# Defect formation energy, gap between filled and empty levels and outward shift of the neighbours of oxygen vacancies

For 15 oxygen vacancies, the defect formation energy, gap between filled and empty levels and outward shift of the neighbours were calculated at the PBE level using the unnamed plane-wave code. The results are collected in the following table.

| crystal | crystal structure | defect | defect formation energy (eV) | gap between filled and empty levels (eV) | mean outward shift of neighbours (Å) |
|---|---|---|---|---|---|
| Ag2O3 | Fdd2 | O vacancy (3-fold site), cell of 29 atoms | 1.093 | 0.00 | 0.084 |
| Hf3TiO8 | I-42m | O vacancy (4-fold site), cell of 23 atoms | 5.622 | 0.58 | -0.130 |
| Zr3TiO8 | I-42m | O vacancy (4-fold site), cell of 23 atoms | 5.485 | 0.65 | -0.122 |
| Al4Bi2O9 | Pbam | O vacancy (site 2 of 4), cell of 29 atoms | 6.324 | 1.05 | -0.049 |
| LaCuO2 | R-3m | O vacancy, cell of 31 atoms | 5.071 | 1.45 | -0.267 |
| Ba2Sr2RuMoO8 | Amm2 | O vacancy (site 2 of 5), cell of 27 atoms | 5.072 | 0.31 | -0.261 |
| Ca4BiPO | I4mm | O vacancy, cell of 34 atoms | 6.306 | 0.40 | 0.061 |
| TiO2 | C2/m | O vacancy (site 4 of 4), cell of 35 atoms | 0.489 | 0.49 | 0.028 |
| MgZnO2 | P3m1 | O vacancy (next to 3 Mg and 1 Zn), cell of 35 atoms | 5.230 | 1.67 | -0.056 |
| ZrTiPb2O6 | I4mm | O vacancy (next to 1 Ti), cell of 29 atoms | 5.100 | 0.09 | 0.150 |
| LiHO | – | O vacancy, sheet, cell of 23 atoms | 4.084 | 3.34 | -1.054 |
| SiGe3O8 | P2/m | O vacancy (site 4 of 4), cell of 47 atoms | 4.090 | 2.04 | -0.004 |
| TaInO4 | P2/c | O vacancy (next to 1 In and 2 Ta), cell of 23 atoms | 4.177 | 2.15 | -0.141 |
| V2MnFeO7 | C2 | O vacancy (site 2 of 4), cell of 32 atoms | 4.252 | 0.00 | 0.237 |
| GaCuO2 | P6_3/mmc | O vacancy, cell of 31 atoms | 4.356 | 1.15 | -0.128 |

Crystals with a larger gap between filled and empty levels tend to have a smaller outward shift of the neighbours. Compare the O vacancy in SiGe3O8 and the O vacancy in Ba2Sr2RuMoO8: the gap between filled and empty levels is 2.04 eV for the O vacancy in SiGe3O8 and 0.31 eV for the O vacancy in Ba2Sr2RuMoO8, so the O vacancy in SiGe3O8 has the larger gap between filled and empty levels. Its outward shift of the neighbours, however, is larger: -0.004 Å against -0.261 Å. The outward shift of the neighbours is largest for the O vacancy in V2MnFeO7 and smallest for the O vacancy in LiHO, at 0.237 Å and -1.054 Å respectively. Only neutral defects are considered, and the reference for exchanged atoms is the pure elements.